## Computed mean nearest-neighbour distance and density of states near the Fermi level for crystals that contain copper

The data set covers 8 crystals that contain copper. For each of them it gives the mean nearest-neighbour distance and density of states near the Fermi level, calculated with AM05 using SIESTA.

| crystal | mean nearest-neighbour distance (Å) | DOS within 0.2 eV of the Fermi level (states/eV per atom) |
|---|---|---|
| Zr2InCuAu (Cmmm) | 2.70 | 0.7 |
| YCu5 (P6/mmm) | 2.53 | 0.5 |
| K2FeCuH6 (P4/mmm) | 1.87 | 0.5 |
| Al2CuRh (Heusler) | 2.58 | 0.4 |
| Al3InCu2 (Fmm2) | 2.56 | 0.3 |
| AlCu (CsCl type) | 2.56 | 0.3 |
| InCu2Au (P4/mmm) | 2.72 | 0.3 |
| LiCu2Ge (Heusler) | 2.51 | 0.2 |

Of all entries, InCu2Au has the largest mean nearest-neighbour distance (2.72 Å) and K2FeCuH6 the smallest (1.87 Å). No clear connection between density of states near the Fermi level and mean nearest-neighbour distance can be seen in these data.